**Mean nearest-neighbour distance, shear modulus, Debye temperature and lattice thermal conductivity at 300 K of crystals that contain oxygen**

For 9 crystals that contain oxygen, I calculated mean nearest-neighbour distance, shear modulus, Debye temperature and lattice thermal conductivity at 300 K with PET-OMat-S+D3(BJ) in UPET, and the table collects them.

| crystal | structure | mean nearest-neighbour distance (Å) | shear modulus (GPa) | elastic Debye temperature (K) | lattice thermal conductivity at 300 K (W/(m K)) |
|---|---|---|---|---|---|
| Sr6GeO8 | Fm-3m | 2.284 | 56.11 | 442 | 4.46 |
| SiGeO4 | Cmmm | 1.813 | 148.40 | 856 | 48.93 |
| Zn3CdO4 | P-4m2 | 2.020 | 29.77 | 321 | 14.90 |
| ZnO | wurtzite | 1.989 | 43.44 | 407 | 47.09 |
| Mg4ZnO5 | I4/mmm | 2.104 | 113.06 | 803 | 19.50 |
| LaScO3 | P-6m2 | 2.221 | 35.54 | 370 | 8.69 |
| Zn3CdO4 | Pmm2 | 2.014 | 32.96 | 337 | 15.87 |
| NbAlO4 | I-4m2 | 1.934 | 61.56 | 554 | 12.02 |
| NbGaO4 | I-4m2 | 1.982 | 41.34 | 416 | 4.94 |

Crystals with a higher shear modulus mostly have a higher Debye temperature as well, though not in every case. ZnO goes against this: its shear modulus is higher than that of NbGaO4 (43.44 GPa against 41.34 GPa), yet its Debye temperature is lower, 407 K against 416 K.